**Crystals that contain chlorine: effective electron mass and band gap**

This table holds effective electron mass and band gap of 11 crystals that contain chlorine. Each value is a PBE+D3(BJ) result from VASP 6.6.1.

\begin{tabular}{lrrr}
\hline
crystal & structure & electron mass (mₑ) & band gap (eV) \\
\hline
AlCuCl2F2 & P4mm & 0.34 & 0.9 \\
Na2CuBr2Cl & P3m1 & 0.31 & 1.6 \\
Bi2PICl2 & Pmn2\_1 & 0.51 & 1.0 \\
Bi2Te2ICl & P3m1 & 0.22 & 1.0 \\
Mg2Br3Cl & Cm & 0.31 & 4.6 \\
Cd3HgBr3Cl5 & Cm & 0.43 & 2.4 \\
Nb2Br3Cl5 & P1 & 2.14 & 0.9 \\
AsPN2Cl4 & Cm & 3.11 & 2.9 \\
CuBiAsCl & P3m1 & 0.42 & 0.7 \\
Li2CuBr2Cl & P3m1 & 0.36 & 2.2 \\
Li4I3Cl & P3m1 & 0.39 & 4.4 \\
\hline
\end{tabular}

In this table, band gap and effective electron mass show no clear relation.